Crystals that contain antimony: calculated Poisson's ratio, band gap and elastic constant C13

Table 1 gives calculated values of Poisson's ratio, band gap and elastic constant C13 for 8 crystals that contain antimony. The calculations used WC and were run in SIESTA.

```
crystal	structure	Poisson's ratio	band gap (eV)	C13 (GPa)
GaSb	wurtzite	0.255	0.000	23
SrSb2O6	P-31m	0.303	2.492	56
InSb	wurtzite	0.303	0.000	25
GaAlSb2	P3m1	0.267	0.151	25
Ga2SbAs	P3m1	0.263	0.000	26
ZnAlSbSe	R3m	0.295	0.204	32
In3SbP2	I-4m2	0.304	0.000	45
AlSb	wurtzite	0.276	1.019	28
```

Of the crystals listed, In3SbP2 has the highest Poisson's ratio, at 0.304. The lowest Poisson's ratio belongs to GaSb, at 0.255. Crystals with a higher elastic constant C13 tend to have a higher Poisson's ratio. The trend does not hold for AlSb relative to InSb. The elastic constant C13 is higher for AlSb (28 GPa) than for InSb (25 GPa). The Poisson's ratio of AlSb (0.276) is nonetheless lower than that of InSb (0.303). A mean Poisson's ratio of 0.262 is found for the 3 crystals that contain gallium. The other crystals give a mean of 0.296. Moving one element down its group gives the series AlSb 0.276, GaSb 0.255, InSb 0.303. The Poisson's ratio rises at some steps and falls at others.